Calculations with MACE at the MACE-MPA-0 level have now been completed for 13 crystals of space group Cmce, and the table gives their density, mean nearest-neighbour distance, formation energy and maximum zone-centre phonon frequency without LO shift.

```
crystal     density (g/cm³)  mean nearest-neighbour distance (Å)  formation energy (eV/atom)  max. phonon at Γ, no LO shift (cm⁻¹)
LuBi2                 11.05                                 3.19                       -0.42                                  92.3
LaBi2                  9.17                                 3.23                       -0.74                                 107.6
LaSn2                  7.01                                 3.16                       -0.55                                 130.0
PtGe2                 10.51                                 2.60                       -0.30                                 213.8
RuGe2                  8.18                                 2.57                       -0.14                                 236.2
LaTeO                  6.70                                 2.57                       -2.50                                 407.1
LaSeO                  6.18                                 2.41                       -2.72                                 434.6
LaSO                   5.27                                 2.30                       -2.75                                 468.1
Sr2Tl2CuO6             7.43                                 2.12                       -1.60                                 577.3
Ca2RhO4                4.59                                 2.09                       -2.16                                 601.8
Ca2IrO4                6.18                                 2.09                       -2.14                                 663.6
MgHfO3                 6.70                                 2.08                       -3.29                                 672.1
Ca2OsO4                6.19                                 2.08                       -2.21                                 711.2
```

In general, the formation energy is higher where the density is higher, with some exceptions. For MgHfO3 and Ca2RhO4, things go the other way: MgHfO3 leads in density with 6.70 g/cm³ against 4.59 g/cm³, but its formation energy is lower, at -3.29 eV/atom compared with -2.16 eV/atom.

At 11.05 g/cm³, the density of LuBi2 is the highest in the set, while Ca2RhO4 comes lowest with 4.59 g/cm³. For LaSO 5.27 g/cm³, LaSeO 6.18 g/cm³, LaTeO 6.70 g/cm³, the density increases steadily as one element moves down its group.